# Change in volume per atom, substitution energy and distance to the site's neighbours for point defects in crystals that contain oxygen

For 11 point defects in crystals that contain oxygen, the table lists change in volume per atom, substitution energy and distance to the site's neighbours as calculated at the MACE-MPA-0+D3(BJ) level in MACE.

| crystal | crystal structure | defect | change in volume (%) | substitution energy (eV) | mean distance to neighbours (Å) |
|---|---|---|---|---|---|
| ZrHf2TiO8 | Pm | Cl-doped, cell of 24 atoms | -2.189 | 2.764 | 2.682 |
| GeO2 | P4_2/mnm | Al-doped, cell of 24 atoms | -1.145 | -2.451 | 1.900 |
| AlIn3O6 | R3 | Si-doped, cell of 40 atoms | -0.718 | 1.173 | 1.839 |
| HgO | Pnma | P-doped, cell of 32 atoms | 0.511 | 1.907 | 2.348 |
| MgSiO3 | Cmcm | B-doped, cell of 60 atoms | 1.164 | 3.968 | 1.963 |
| Mg2GeO4 | spinel | In-doped, cell of 56 atoms | 1.739 | 1.439 | 2.054 |
| HfGeO4 | I4_1/a | Sb-doped, cell of 24 atoms | 2.516 | 1.677 | 1.936 |
| LiNbO3 | R3c | S-doped, cell of 40 atoms | 2.618 | 3.422 | 2.350 |
| LiO | P6_3/mmc | Be-doped, cell of 32 atoms | 3.333 | -1.159 | 1.898 |
| ZnAl2O4 | spinel | Hg-doped, cell of 28 atoms | 5.711 | 9.273 | 2.230 |
| SnO2 | Pbcn | As-doped, cell of 24 atoms | 7.407 | 6.545 | 2.411 |

Of all entries, Cl-doped ZrHf2TiO8 shows the largest distance to the site's neighbours (2.682 Å) and Si-doped AlIn3O6 the smallest (1.839 Å). As a rule, a larger distance to the site's neighbours goes with a higher substitution energy in this table, with some exceptions.

Cl-doped ZrHf2TiO8 and Hg-doped ZnAl2O4 go against this: Cl-doped ZrHf2TiO8 has the larger distance to the site's neighbours of the two (2.682 Å against 2.230 Å), yet its substitution energy is lower (2.764 eV against 9.273 eV). Among the 3 entries that contain germanium, the distance to the site's neighbours averages 1.963 Å. The remaining crystals average 2.215 Å. All defects here are neutral. Their energies refer to atoms exchanged with the pure elements.